The table lists mean nearest-neighbour distance and surface energy for 12 films with (001) faces. All values were calculated with PET-OMAD-S in UPET 0.3.1.

```json
[
  {"crystal": "WMo2(001)", "crystal structure": "I4/mmm", "film": "9.4 Å", "mean nearest-neighbour distance (Å)": 2.64, "surface energy (J/m²)": 3.55},
  {"crystal": "ZrTi2N3(001)", "crystal structure": "Immm", "film": "9.2 Å", "mean nearest-neighbour distance (Å)": 2.08, "surface energy (J/m²)": 3.19},
  {"crystal": "SiGeO4(001)", "crystal structure": "P-42_1m", "film": "16.7 Å", "mean nearest-neighbour distance (Å)": 1.80, "surface energy (J/m²)": 2.52},
  {"crystal": "CrP(001)", "crystal structure": "Pnma", "film": "5.9 Å", "mean nearest-neighbour distance (Å)": 2.27, "surface energy (J/m²)": 2.50},
  {"crystal": "TiSi(001)", "crystal structure": "Pnma", "film": "7.4 Å", "mean nearest-neighbour distance (Å)": 2.45, "surface energy (J/m²)": 2.49},
  {"crystal": "ZrN(001)", "crystal structure": "rock salt", "film": "20.5 Å", "mean nearest-neighbour distance (Å)": 2.25, "surface energy (J/m²)": 1.44},
  {"crystal": "Au(001)", "crystal structure": "fcc", "film": "6.1 Å", "mean nearest-neighbour distance (Å)": 2.85, "surface energy (J/m²)": 1.23},
  {"crystal": "TiNbN2(001)", "crystal structure": "I4_1/amd", "film": "4.3 Å", "mean nearest-neighbour distance (Å)": 2.10, "surface energy (J/m²)": 1.12},
  {"crystal": "SrSi2(001)", "crystal structure": "P4_332", "film": "6.5 Å", "mean nearest-neighbour distance (Å)": 2.63, "surface energy (J/m²)": 0.83},
  {"crystal": "BaPtAs(001)", "crystal structure": "P2_13", "film": "13.4 Å", "mean nearest-neighbour distance (Å)": 2.70, "surface energy (J/m²)": 0.75},
  {"crystal": "InI(001)", "crystal structure": "Cmcm", "film": "9.4 Å", "mean nearest-neighbour distance (Å)": 3.17, "surface energy (J/m²)": 0.18},
  {"crystal": "SnTe2(001)", "crystal structure": "Pa-3", "film": "11.2 Å", "mean nearest-neighbour distance (Å)": 2.87, "surface energy (J/m²)": 0.13}
]
```

The data show an inverse tendency. A higher surface energy generally comes with a smaller mean nearest-neighbour distance. The tendency does not hold for every pair. For WMo2(001), the surface energy is higher than for TiNbN2(001) (3.55 J/m² and 1.12 J/m²), but the mean nearest-neighbour distance is larger (2.64 Å and 2.10 Å).